# Films with (110) faces that contain copper: mean nearest-neighbour distance, net spin moment per atom and work function

The mean nearest-neighbour distance, net spin moment per atom and work function of 17 films with (110) faces that contain copper in this table come from PBEsol calculations in VASP.

| crystal | crystal structure | film | mean nearest-neighbour distance (Å) | net moment per atom (μB) | work function (eV) |
|---|---|---|---|---|---|
| Mn2AlCu(110) | Pmmm | 6.4 Å | 2.556 | 1.62 | 4.643 |
| AlCoCu(110) | half-Heusler | 3.9 Å | 2.359 | 0.22 | 4.374 |
| Co3Cu2Si4(110) | – | 11 Å, Cu at the surface | 2.254 | 0.05 | 4.705 |
| CoNiCu2(110) | Pmmm | 6.1 Å | 2.401 | 0.54 | 5.051 |
| NiCu(110) | CsCl type | 9.8 Å | 2.396 | 0.13 | 5.074 |
| Ni2Cu3(110) | I4/mmm | 5.3 Å | 2.449 | 0.16 | 4.945 |
| TiAlCuIr(110) | – | 8 Å, Ti at the surface | 2.528 | 0.03 | 4.251 |
| AlCo2Cu2(110) | Imm2 | 6.2 Å | 2.418 | 0.55 | 4.831 |
| MnAl2Cu(110) | P4/mmm | 4.0 Å | 2.507 | 0.78 | 4.577 |
| Co2CuPt(110) | Pmmm | 8.4 Å | 2.449 | 0.98 | 5.253 |
| Ni2CuAg(110) | – | 8 Å, Cu at the surface | 2.450 | 0.18 | 4.882 |
| CoNi2Cu2(110) | I4/mmm | 3.5 Å | 2.353 | 0.61 | 4.929 |
| NiCu3Ru(110) | I4mm | 7.1 Å | 2.442 | 0.22 | 4.848 |
| Cd3Cu2O5(110) | – | 9 Å, Cu at the surface | 2.012 | 0.06 | 5.705 |
| Ni2CuPt(110) | – | 8 Å, Cu at the surface | 2.471 | 0.41 | 4.797 |
| Al2CoCu(110) | P4/mmm | 6.1 Å | 2.450 | 0.04 | 4.816 |
| NiCu2(110) | – | 8 Å, Ni at the surface | 2.396 | 0.11 | 4.632 |

The largest net spin moment per atom belongs to Mn2AlCu(110) (1.62 μB), the smallest to TiAlCuIr(110) (0.03 μB). Sorting by the net spin moment per atom leaves the mean nearest-neighbour distance without a clear pattern.